## Computed values for mercury-doped crystals: distance to the site's neighbours and change in volume per atom

The table below lists the calculated distance to the site's neighbours and change in volume per atom of 8 mercury-doped crystals, obtained with PET-MAD-S 1.6 in UPET.

\begin{tabular}{lrrrr}
\hline
crystal & crystal structure & defect & mean distance to neighbours (Å) & change in volume (\%) \\
\hline
In6SbP5 & Pm & Hg-doped, cell of 24 atoms & 2.554 & -0.466 \\
Sr2InPd2 & C2/c & Hg-doped, cell of 30 atoms & 2.853 & -0.432 \\
GaInP2 & R3m & Hg-doped, cell of 28 atoms & 2.496 & -0.268 \\
Cd2TeSe & R3m & Hg-doped, cell of 28 atoms & 2.777 & 0.110 \\
CdZnS2 & P3m1 & Hg-doped, cell of 32 atoms & 2.526 & 0.163 \\
AlGa3SbAsP2 & Aem2 & Hg-doped, cell of 32 atoms & 2.547 & 1.149 \\
Hf2GaSb3 & P-4m2 & Hg-doped, cell of 24 atoms & 2.958 & 1.372 \\
Al5GaPN5 & P3m1 & Hg-doped, cell of 36 atoms & 2.266 & 3.084 \\
\hline
\end{tabular}

At one end of the range sits Hg-doped Al5GaPN5, with a change in volume per atom of 3.084 %. At the other end is Hg-doped In6SbP5, with -0.466 %. For these crystals, the change in volume per atom and the distance to the site's neighbours appear to vary independently of each other. Splitting the table helps here: the 3 crystals that contain indium average -0.389 % in change in volume per atom, the remaining ones 1.176 %.